Volume per atom, Poisson's ratio and longitudinal speed of sound in a set of crystals that contain silicon

I used the unnamed code with r2SCAN to calculate the volume per atom, Poisson's ratio and longitudinal speed of sound of 10 crystals that contain silicon, and the table lists the results.

```
crystal	volume per atom (Å³)	Poisson's ratio	longitudinal speed of sound (km/s)
VSi2 (P6_222)	12.49	0.17	9.249
NbWSi4 (C2/m)	14.00	0.17	7.514
Si3Ge5 (P-43m)	21.67	0.20	6.173
Si7Ge4C (Cm)	19.06	0.22	7.109
Hf2SiC (P4/mmm)	15.76	0.23	5.375
Nb2V2Si4As3P (I4mm)	14.99	0.23	7.067
Mo2SiP (P-6m2)	14.60	0.25	7.391
SiGe2SnO8 (Pm)	9.57	0.26	8.563
Cu2HgSiTe4 (I-42m)	28.01	0.31	3.653
NiPt3Si4 (Pm)	14.30	0.31	5.224
```

Crystals with a larger volume per atom mostly have a lower longitudinal speed of sound. The tendency does not hold for Si7Ge4C and NiPt3Si4. The volume per atom is 19.06 Å³ for Si7Ge4C and 14.30 Å³ for NiPt3Si4, so it is larger for Si7Ge4C, whereas the longitudinal speed of sound of Si7Ge4C (7.109 km/s) is higher than that of NiPt3Si4 (5.224 km/s). Among these crystals, the volume per atom reaches its maximum of 28.01 Å³ for Cu2HgSiTe4 and its minimum of 9.57 Å³ for SiGe2SnO8.